## Calculated mean nearest-neighbour distance, density and formation energy for crystals that contain oxygen

We used MACE with MACE-MPA-0 to calculate the mean nearest-neighbour distance, density and formation energy of 9 crystals that contain oxygen, and the table summarizes what came out. Unlike the other columns, the mean atomic mass comes straight from the chemical formula and was not calculated.

<table>
<tr><th>crystal</th><th>structure</th><th>mean atomic mass (u)</th><th>mean nearest-neighbour distance (Å)</th><th>density (g/cm³)</th><th>formation energy (eV/atom)</th></tr>
<tr><td>HgPbO3</td><td>R-3c</td><td>91.16</td><td>2.22</td><td>10.2</td><td>-0.741</td></tr>
<tr><td>BeCuO2</td><td>I-42d</td><td>26.14</td><td>1.74</td><td>4.8</td><td>-1.655</td></tr>
<tr><td>Si3CO8</td><td>Cmmm</td><td>18.69</td><td>1.71</td><td>4.0</td><td>-1.830</td></tr>
<tr><td>SiGeO4</td><td>Fmmm</td><td>27.45</td><td>1.66</td><td>2.3</td><td>-2.329</td></tr>
<tr><td>Y3BiSeSO4</td><td>Amm2</td><td>65.07</td><td>2.45</td><td>6.1</td><td>-2.616</td></tr>
<tr><td>LaGaO3</td><td>R-3c</td><td>51.33</td><td>2.08</td><td>7.0</td><td>-2.839</td></tr>
<tr><td>Hf2TiGeO8</td><td>P-42m</td><td>50.46</td><td>1.90</td><td>8.0</td><td>-3.075</td></tr>
<tr><td>BaY2HfO6</td><td>R32</td><td>58.96</td><td>2.14</td><td>6.2</td><td>-3.247</td></tr>
<tr><td>Ba2CaHf3O9</td><td>Amm2</td><td>66.28</td><td>2.20</td><td>7.6</td><td>-3.487</td></tr>
</table>

As a rule, though not in every case, the crystals with a larger mean nearest-neighbour distance are also those with a higher mean atomic mass. BeCuO2 and SiGeO4 go against this tendency: with a mean nearest-neighbour distance of 1.74 Å, BeCuO2 exceeds SiGeO4 (1.66 Å) in this respect, yet its mean atomic mass, 26.14 u, is lower than that of SiGeO4, 27.45 u. Y3BiSeSO4 stands out with the largest mean nearest-neighbour distance, 2.45 Å, whereas the smallest value, 1.66 Å, is found for SiGeO4. Some of these crystals exist only on paper, and calculations like these do not show which of them can be made.